The following table summarises the mean nearest-neighbour distance and band gap of 12 sheets that contain indium, each calculated with PBEsol as implemented in GPAW.

| crystal | mean nearest-neighbour distance (Å) | band gap (eV) |
|---|---|---|
| Al4GaInSe6 | 2.455 | 2.0 |
| Al2InSe2S | 2.415 | 2.0 |
| Ga2In6Se3S5 | 2.472 | 1.9 |
| Al5Ga4In3Te2Se10 | 2.495 | 1.7 |
| In6TeSe3S2 | 2.605 | 1.7 |
| Al3GaIn2S9 | 2.362 | 1.6 |
| AlGaIn2Se6 | 2.484 | 1.1 |
| In2Si2Te5S | 2.462 | 0.8 |
| Al2GaIn3Te3Se3 | 2.610 | 0.5 |
| AlGa2In3Te3Se3 | 2.607 | 0.5 |
| In2Te3 | 2.905 | 0.0 |
| ScInSnTe4 | 2.936 | 0.0 |

Looking down the table, one sees that the band gap mostly runs opposite to the mean nearest-neighbour distance: crystals with a larger mean nearest-neighbour distance usually have a smaller band gap. In6TeSe3S2 is an exception to this trend: its mean nearest-neighbour distance is larger than that of In2Si2Te5S (2.605 Å against 2.462 Å), yet its band gap is larger (1.7 eV against 0.8 eV). Averaged over the 7 crystals that contain tellurium, the band gap is 0.7 eV. For the others, the mean is 1.7 eV.